## Computed mean nearest-neighbour distance and formation energy for crystals that contain selenium

The table below lists the mean nearest-neighbour distance and formation energy of 10 crystals that contain selenium, which I calculated with PBE in VASP.

| crystal | structure | mean nearest-neighbour distance (Å) | formation energy (eV/atom) |
|---|---|---|---|
| CsScTeSe | Pmm2 | 2.8855 | -1.208 |
| Zn2Cd2Se3S | Fmm2 | 2.4770 | -0.660 |
| Cd7Se5S2 | R3m | 2.6378 | -0.619 |
| MoSe2O9 | P-3m1 | 1.8260 | -0.579 |
| Cd5SeS4 | Immm | 2.7428 | -0.489 |
| LiAuSe2 | C2/c | 2.5404 | -0.428 |
| Cd3Pb3Te3Se2S | Cm | 2.9466 | -0.409 |
| CdHgSeS | R3m | 2.6191 | -0.394 |
| Ge4TeSeS2 | I-4m2 | 2.7234 | -0.120 |
| GaAuSe2 | I-42m | 2.5606 | -0.061 |

I obtain the largest mean nearest-neighbour distance for Cd3Pb3Te3Se2S, with 2.9466 Å, and the smallest for MoSe2O9, with 1.8260 Å. In this table I see no clear relation between the formation energy and the mean nearest-neighbour distance.